The following table reports the minimum optical phonon frequency, lattice thermal conductivity at 300 K and density of 6 crystals of space group Pmm2. All values were computed at the r2SCAN level with the unnamed code.

| crystal | min. optical phonon at Γ (cm⁻¹) | lattice thermal conductivity at 300 K (W/(m K)) | density (g/cm³) |
|---|---|---|---|
| SrTi2PbO6 | 68 | 4 | 6.532 |
| GaIn3Sb4 | 40 | 12 | 5.576 |
| Ga2In2Bi3As | 26 | 4 | 6.814 |
| Al3InAsP3 | 76 | 33 | 3.381 |
| Zn3CdS4 | 58 | 13 | 4.341 |
| Ga2In2Sb3As | 41 | 12 | 5.544 |

The density is highest for Ga2In2Bi3As (6.814 g/cm³) and lowest for Al3InAsP3 (3.381 g/cm³). In general, a higher lattice thermal conductivity at 300 K is accompanied by a lower density.